For 19 crystals that contain oxygen, we collect here the minimum direct gaps as calculated with MS2 using VASP 6.6.1. All calculations start from structures that had already been relaxed with PBEsol. The mean atomic mass is included for reference. It follows from the formula and is not an outcome of the calculations.

```
crystal             minimum direct gap (eV)  mean atomic mass (u)
ZrHfO4 (P2_1/m)                       4.827                 55.62
ScGaSi2O7 (C2)                        4.574                 25.71
TiSiO4 (P2)                           4.415                 23.32
SrSb2O6 (P-31m)                       3.618                 47.46
ScAlO3 (I4/mcm)                       3.133                 23.99
Sr2ZrTiO6 (P4mm)                      3.003                 41.03
TaNO (C2/m)                           2.623                 70.32
SrCaTi2O6 (I-42m)                     2.618                 31.94
BaSrTi2O6 (Pm)                        2.606                 41.67
SbO2 (C2/c)                           2.578                 51.25
ZnO (rock salt)                       2.374                 40.69
BaHfCl2O2 (P4mm)                      2.244                 69.79
Li2NbBiO6 (R-3)                       1.970                 41.18
HfSn3O8 (Pmmm)                        1.303                 55.22
InAgO2 (R-3m)                         1.298                 63.67
CaFe2O4 (I4_1/amd)                    1.294                 30.82
InAgO2 (P6_3/mmc)                     1.287                 63.67
Mg2Zn3O5 (R3m)                        1.257                 32.47
ZnO (wurtzite)                        0.750                 40.69
```

The mean atomic mass does not follow the minimum direct gap in any clear way across this set. At one end of the range sits ZrHfO4, with a minimum direct gap of 4.827 eV. At the other end is ZnO (wurtzite), with 0.750 eV.